Calculated volume per atom, shear modulus, Debye temperature and Poisson's ratio for crystals that contain oxygen

Below are 8 crystals that contain oxygen with their volume per atom, shear modulus, Debye temperature and Poisson's ratio. All values were calculated with MACE-MPA-0 using MACE 0.3.16.

```
crystal     structure  volume per atom (Å³)  shear modulus (GPa)  elastic Debye temperature (K)  Poisson's ratio
V3IrO8           C2/m                 10.57                 81.2                         550.88            0.329
ErNbO4           Cmmm                 13.47                 77.1                         475.32            0.297
YAl3O6           C2/m                 11.65                 76.0                         654.30            0.267
ScIn3O6            Pc                 12.50                 69.3                         470.60            0.312
MgBe3O4          Amm2                  8.59                 67.6                         801.05            0.311
Sc3AlO          Pm-3m                 16.99                 63.4                         546.79            0.216
LiAgBi2O6         R32                 13.60                 33.2                         291.30            0.341
LiZrTiBiO6         Cm                 15.44                 23.3                         292.87            0.297
```

As a tendency, a higher Debye temperature goes with a smaller volume per atom. Compare Sc3AlO with ScIn3O6: the Debye temperature is 546.79 K against 470.60 K, so higher for Sc3AlO, while the volume per atom of Sc3AlO is larger, 16.99 Å³ against 12.50 Å³. A similar Debye temperature does not mean a similar volume per atom. For V3IrO8 and Sc3AlO the Debye temperature is 550.88 K and 546.79 K, but the volume per atom is 10.57 Å³ and 16.99 Å³.